Minimum direct gap and electron affinity across films that contain oxygen

We ran PBEsol in GPAW on 9 films that contain oxygen. What came out is the minimum direct gap and electron affinity you see in the table. Before these runs, the structures had already been relaxed, using PBE.

```
crystal          crystal structure                    film  minimum direct gap (eV)  electron affinity (eV)
InGaZnO4(11-20)                R3m                   6.7 Å                      1.5                     5.0
SnO2(110)                        –  7 Å, Sn at the surface                      1.6                     5.3
GaInO3(0001)                   R-3                   9.5 Å                      1.7                     4.7
GeO2(001)                        –  11 Å, O at the surface                      2.1                     5.8
MgO(110)                 rock salt                  15.0 Å                      2.1                     2.6
AlBiO3(11-20)                  R3c                  10.8 Å                      2.4                     3.4
TeO2(010)               P2_12_12_1                   5.1 Å                      2.9                     2.5
HfTiO4(010)                 P2_1/m                   7.3 Å                      3.5                     4.0
MgGeO3(0001)                   R-3                  13.9 Å                      3.7                     2.2
```

Now compare the minimum direct gap with the electron affinity. A larger minimum direct gap mostly comes with a smaller electron affinity. But look at GeO2(001) and InGaZnO4(11-20). GeO2(001) has the larger minimum direct gap, 2.1 eV against 1.5 eV. Yet its electron affinity is larger: 5.8 eV against 5.0 eV. The minimum direct gap runs from 1.5 eV for InGaZnO4(11-20) up to 3.7 eV for MgGeO3(0001).